### Calculated distance to the site's neighbours, change in volume per atom and density of states near the Fermi level of point defects in crystals that contain titanium

The following table gathers calculated values of the distance to the site's neighbours, change in volume per atom and density of states near the Fermi level for 16 point defects in crystals that contain titanium. All of them come from PBEsol calculations carried out in the unnamed plane-wave code.

```
crystal        crystal structure                                                               defect  mean distance to neighbours (Å)  change in volume (%)  DOS within 0.4 eV of the Fermi level (states/eV per atom)
Ti2N                    I4_1/amd                                            O-doped, cell of 30 atoms                           2.0653                 −0.19                                                        0.5
TiTaNb2N4                   P3m1                    6.25% C, +1.5% biaxial strain in the (0001) plane                           2.1547                 −0.07                                                        0.3
Ti6CN5                      C2/m                                                                20% O                           2.1731                  0.53                                                        0.4
Ti2AlC                  P6_3/mmc                                           Hf-doped, cell of 32 atoms                           2.1911                  1.31                                                        0.4
HfTiTa2Nb2C6                P3m1                                            W-doped, cell of 48 atoms                           2.2149                 −0.81                                                        0.3
Hf2Ti3CN4                   R-3m                                                              8.33% B                           2.2202                  1.11                                                        0.3
Ti8C5                       R-3m                                                             12.5% Zr                           2.2526                  3.99                                                        0.5
Ti4C3N                     Pm-3m                                            F-doped, cell of 32 atoms                           2.2887                  1.26                                                        0.3
Ti3Ni13                    P-6m2                                           Fe-doped, cell of 48 atoms                           2.5082                  0.16                                                        1.1
TiCo2NiSi5                  Imm2                                            W-doped, cell of 36 atoms                           2.5750                 −0.02                                                        0.3
Ti2Al2RhIrRu2               I4mm                                           Ni-doped, cell of 32 atoms                           2.7758                 −0.53                                                        0.3
Ti2SiGe                     P2/m  Zn-doped, +1.5% biaxial strain in the (001) plane, cell of 24 atoms                           2.7767                 −0.49                                                        0.6
TiTaSi4                     F222                                           Ni-doped, cell of 36 atoms                           2.7800                 −0.04                                                        0.3
Ti10Ga6C                   P-31m                                           Zn-doped, cell of 51 atoms                           2.8098                 −0.06                                                        0.9
TiAg                      P4/nmm                                           Ta-doped, cell of 32 atoms                           2.8594                  0.18                                                        0.6
Ti2Sn                   P6_3/mmc                                           Hf-doped, cell of 36 atoms                           3.0318                  0.72                                                        0.9
```

Knowing the density of states near the Fermi level of a crystal here tells us little about its change in volume per atom, since the two do not appear to be related in any clear way. A useful split is between the 7 crystals that contain carbon and the others. The mean change in volume per atom is 1.05 % for the former and −0.03 % for the latter.